The table lists the maximum atomic spin moment and bulk modulus of 19 crystals of space group P4/mmm. All values were calculated with PBEsol in the unnamed code.

```
crystal    max. spin moment of an atom (μB)  bulk modulus (GPa)
Fe5Co4Ni                              2.738              209.55
HfNbV2N4                              0.406              277.99
CuAg2Rh                               0.359              161.25
NbCrC2                                1.559              277.04
CoRu                                  0.371              301.43
Ba2VMnO6                              2.622              168.16
Nb2CoRu                               1.204              226.64
ZrCrN2                                2.396              245.50
Ba2TiFeO6                             2.584              163.01
CoPt                                  1.873              252.17
TiFePb2O6                             2.488              172.12
MgCu3O4                               0.455              189.43
MgTiPt2                               0.256              157.73
Ba2TiRuO6                             0.172              185.97
Sr2VMnO6                              2.424              177.55
Al2CoAg                               0.534              136.73
Co2AuSn                               0.653              185.55
Co5Si3Ge2                             0.560              200.38
VAg3                                  1.582              123.84
```

The table shows no clear relation between the bulk modulus and the maximum atomic spin moment. Compare CuAg2Rh and Ba2TiFeO6. Their bulk modulus is close, at 161.25 GPa and 163.01 GPa. Their maximum atomic spin moment is far apart, at 0.359 μB and 2.584 μB.